## Minimum direct gap and electron affinity of films that contain oxygen

Below, 11 films that contain oxygen are listed together with their minimum direct gap and electron affinity. All values were computed in GPAW 26.7.0 with PBE.

```
crystal          crystal structure                    film  minimum direct gap (eV)  electron affinity (eV)
GeO2(001)                        –  11 Å, O at the surface                    2.092                    6.03
Mg2ZnO3(010)                  Immm                   8.5 Å                    2.413                    2.64
AlIn2Cu3O6(100)               C2/m                   7.1 Å                    0.178                    5.44
GeSe2O6(010)                P2_1/c                   7.0 Å                    3.272                    4.18
SiCO4(110)                  C222_1                   4.5 Å                    6.501                    2.16
Y2O3(0001)                   P-3m1                   5.9 Å                    4.089                    2.48
SiO2(100)                   C222_1                   8.8 Å                    2.659                    4.49
ZrGeO4(010)                 P2_1/m                   3.7 Å                    3.787                    3.85
YTaO4(100)                    P2_1                   5.2 Å                    3.089                    3.73
Sr2ZnWO6(010)               P2_1/c                  11.4 Å                    2.182                    3.57
CaZrO3(100)                   Pnma                   5.8 Å                    3.520                    2.10
```

GeO2(001) and CaZrO3(100) mark the two ends of the electron affinity range, at 6.03 eV and 2.10 eV respectively. A larger minimum direct gap is, for most entries, accompanied by a smaller electron affinity. GeSe2O6(010) and Mg2ZnO3(010) run counter to this tendency. With 3.272 eV, GeSe2O6(010) has a larger minimum direct gap than Mg2ZnO3(010) with 2.413 eV, but a larger electron affinity: 4.18 eV compared with 2.64 eV. The comparison of Y2O3(0001) with CaZrO3(100) also departs from the trend. Although the minimum direct gap of Y2O3(0001) is larger (4.089 eV compared with 3.520 eV), its electron affinity of 2.48 eV is larger than the 2.10 eV found for CaZrO3(100). The mean electron affinity is 4.69 eV for the 3 crystals that contain germanium and 3.33 eV for all other crystals in the table.